This table gives calculated values of the formation energy, density and mean nearest-neighbour distance for 13 crystals of space group R3m that contain sulfur. All calculations were carried out with PET-MAD-S 1.6+D3(BJ) in UPET.

| crystal | formation energy (eV/atom) | density (g/cm³) | mean nearest-neighbour distance (Å) |
|---|---|---|---|
| Zn5Se2S3 | -0.9657 | 4.7 | 2.35 |
| CdZnS2 | -0.9246 | 4.6 | 2.37 |
| Al2SeS | -0.9258 | 2.9 | 2.38 |
| Mg2Zn2SeS3 | -1.3296 | 3.4 | 2.39 |
| Ga2SeS | -0.7565 | 4.6 | 2.39 |
| ZnCdSeS | -0.8639 | 5.1 | 2.40 |
| WS2 | -1.0146 | 7.7 | 2.41 |
| GaInS2 | -0.7660 | 4.4 | 2.43 |
| ZnHgSeS | -0.5474 | 6.6 | 2.44 |
| Zn2Cd3Te3S2 | -0.6246 | 5.4 | 2.56 |
| Cd5Se2S3 | -0.8030 | 5.2 | 2.56 |
| In2SeS | -0.7089 | 5.1 | 2.58 |
| Hg7Se3S4 | -0.2509 | 7.7 | 2.59 |

The series Al2SeS 2.9 g/cm³, Ga2SeS 4.6 g/cm³, In2SeS 5.1 g/cm³ differs in one element only, taken successively down its group. Along it, the density rises each time. There is a general tendency for the density to rise with the mean nearest-neighbour distance: a larger mean nearest-neighbour distance mostly goes with a higher density. The trend does not hold everywhere. Compare In2SeS and WS2, with a mean nearest-neighbour distance of 2.58 Å and 2.41 Å respectively. Although In2SeS has the larger mean nearest-neighbour distance, its density of 5.1 g/cm³ is lower than the 7.7 g/cm³ found for WS2. Comparing Mg2Zn2SeS3 with Zn5Se2S3 gives another counter-example: the mean nearest-neighbour distance of Mg2Zn2SeS3 is 2.39 Å and that of Zn5Se2S3 is 2.35 Å, so Mg2Zn2SeS3 has the larger mean nearest-neighbour distance, but its density is lower, at 3.4 g/cm³ against 4.7 g/cm³.